The values in the table are not measured but calculated: change in volume per atom and distance to the site's neighbours for 20 point defects in crystals that contain germanium, obtained with PBE in CP2K 2026.2.

\begin{tabular}{lrrrr}
\hline
crystal & crystal structure & defect & change in volume (\%) & mean distance to neighbours (Å) \\
\hline
CoGe & P2\_13 & 25\% Cu & 4.12 & 2.7001 \\
SiGe4 & I-4m2 & 6.25\% Al & 0.54 & 2.4726 \\
Hf2GeSnO8 & Immm & Ta-doped, cell of 36 atoms & 0.49 & 2.0039 \\
Si3Ge & Cmcm & 8.33\% P & -0.73 & 2.4055 \\
ZrGeTe & P4/nmm & Br-doped, cell of 24 atoms & -0.31 & 3.2990 \\
SiGe4Sn3 & P3m1 & Sb-doped, cell of 32 atoms & 2.10 & 2.7881 \\
Si4Ge7Sn & P3m1 & Sb-doped, cell of 36 atoms & 2.61 & 2.6993 \\
Ge3N4 & P6\_3/m & Sb-doped, cell of 28 atoms & 3.43 & 2.0855 \\
La2Pd3IrGe4 & P4mm & 12.5\% Zn & -0.10 & 2.5827 \\
ZrPtGe & half-Heusler & Lu-doped, cell of 24 atoms & 1.06 & 2.7583 \\
Si4Ge3Sn2C3 & P3m1 & 11.1\% N & 0.41 & 1.8477 \\
SiGe2Sn & P-4m2 & 12.5\% Ga & 0.54 & 2.5194 \\
HfGeO4 & Cmmm & 12.5\% F, −0.8\% biaxial strain in the (010) plane & -0.10 & 2.1292 \\
Si3Ge3Sn4 & Imm2 & 12.5\% Al & -2.26 & 2.5974 \\
Ge & P6\_3/mmc & 6.25\% N, −2\% biaxial strain in the (0001) plane & -3.20 & 2.1824 \\
TaSi3Ge4 & P-43m & 8.33\% Al & 0.30 & 2.5406 \\
Si9Ge7 & P3m1 & 14.3\% As & 0.87 & 2.4674 \\
SiGeN2O & P2\_1 & 25\% S & 16.97 & 2.3391 \\
HfGe2 & Cmcm & 5\% Bi & 2.82 & 2.9262 \\
WSiGe & Pmmn & 25\% Zr & 4.80 & 2.7743 \\
\hline
\end{tabular}

Comparing the change in volume per atom and the distance to the site's neighbours column, we find no clear trend between them.